I ran PBEsol calculations in VASP for 15 crystals that contain silicon, and the table gives the resulting density, mean nearest-neighbour distance and density of states near the Fermi level. I took the mean atomic mass directly from the formula, as it did not come out of the calculations.

```
crystal             density (g/cm³)  mean atomic mass (u)  mean nearest-neighbour distance (Å)  DOS within 0.2 eV of the Fermi level (states/eV per atom)
Na6SiS (P-6m2)                  1.6                 24.76                                2.913                                                       0.27
Si4C (R-3m)                     2.6                 24.87                                2.082                                                       0.17
Si4GeSnC4 (P3m1)                4.5                 35.17                                1.943                                                       0.16
ZrSi3Ge2C2 (Pm)                 4.5                 43.10                                2.033                                                       0.17
ZrTi2CoSi4 (Pmm2)               5.1                 44.78                                2.446                                                       0.56
WSiO4 (I-4m2)                   7.1                 45.99                                1.818                                                       0.47
Mn6SiSnC2 (P4/mmm)              7.7                 50.04                                2.037                                                       0.69
ZrV2MoSi4 (Pmm2)                5.7                 50.17                                2.556                                                       0.65
Zn3Ni4Si3 (Pm)                  6.8                 51.52                                2.342                                                       0.26
Zr2SiGe (Pmn2_1)                6.6                 70.79                                2.631                                                       0.24
Cd3SiO (Imma)                   6.9                 76.26                                2.417                                                       0.20
SrSiSb2 (P3m1)                  4.5                 89.81                                2.738                                                       0.89
NiIrSi (Amm2)                  12.2                 93.00                                2.323                                                       0.72
MgIr2Si (Heusler)              13.6                109.21                                2.587                                                       0.39
W2Si (I4/mcm)                  15.3                131.92                                2.510                                                       0.56
```

Crystals with a higher density mostly had a higher mean atomic mass as well. One exception was WSiO4: its density was higher than that of SrSiSb2 (7.1 g/cm³ against 4.5 g/cm³), yet its mean atomic mass was lower (45.99 u against 89.81 u). The lower density of SrSiSb2 despite its heavier atoms came down to volume. Each atom occupied 32.89 Å³ in SrSiSb2 but only 10.74 Å³ in WSiO4, and density is mean atomic mass divided by volume per atom. The comparison of Mn6SiSnC2 with Zr2SiGe was one more case that did not follow the trend. The density was higher for Mn6SiSnC2, at 7.7 g/cm³ compared with 6.6 g/cm³ for Zr2SiGe, yet the mean atomic mass of Mn6SiSnC2 was lower, at 50.04 u compared with 70.79 u. Even with heavier atoms, Zr2SiGe ended up less dense than Mn6SiSnC2, because its volume per atom of 17.81 Å³ was larger than the 10.76 Å³ of Mn6SiSnC2. Density follows directly from mean atomic mass divided by volume per atom. The lowest density belonged to Na6SiS (1.6 g/cm³) and the highest density to W2Si (15.3 g/cm³).